# Worked example: the formation energy, band gap on the k-point mesh and net spin moment per atom of crystals that contain manganese

The following table gives calculated values for the formation energy, band gap on the k-point mesh and net spin moment per atom of 13 crystals that contain manganese. The calculations were carried out in VASP with PBE+U. A gap below 0.1 eV counts as zero. Unlike the other columns, the mean atomic mass does not come from the calculations but from the formula of each crystal.

| crystal | structure | formation energy (eV/atom) | gap on the k-point mesh (eV) | mean atomic mass (u) | net moment per atom (μB) |
|---|---|---|---|---|---|
| Hf2MnTl2F14 | C2/m | -3.315 | 0.2 | 57.19 | 0.26 |
| La2MnO4 | P4_2/ncm | -3.237 | 1.4 | 56.68 | 0.00 |
| Cs2MnCoF6 | P4/mmm | -2.798 | 2.4 | 49.37 | 0.20 |
| Ba2MnCrO6 | Fm-3m | -2.448 | 0.0 | 47.76 | 0.10 |
| MnAlAg2F7 | Ima2 | -2.672 | 1.7 | 39.15 | 0.00 |
| BaMn2Co2O8 | C2/m | -1.841 | 1.0 | 37.93 | 0.00 |
| Ti4Mn2Ag3O13 | C2/m | -2.384 | 0.0 | 37.86 | 0.32 |
| Mn2CdSiO5 | P4/nmm | -2.270 | 1.3 | 36.71 | 0.00 |
| MnAg2C2O6 | P2_1/c | -1.459 | 1.9 | 35.52 | 0.00 |
| SrMnFeF7 | C2 | -3.201 | 2.1 | 33.14 | 0.00 |
| SrV3Mn4O12 | R-3 | -2.252 | 0.0 | 32.61 | 1.05 |
| Ti2Mn2FeO8 | Cmce | -2.578 | 0.0 | 29.96 | 0.31 |
| K2MnB4O9 | C2 | -2.517 | 0.9 | 20.02 | 0.19 |

In most cases, a crystal whose net spin moment per atom is larger has a band gap on the k-point mesh that is smaller. The trend does not hold for Cs2MnCoF6 and BaMn2Co2O8. Although the net spin moment per atom of Cs2MnCoF6 is larger (0.20 μB compared with 0.00 μB), its band gap on the k-point mesh of 2.4 eV is larger than the 1.0 eV of BaMn2Co2O8.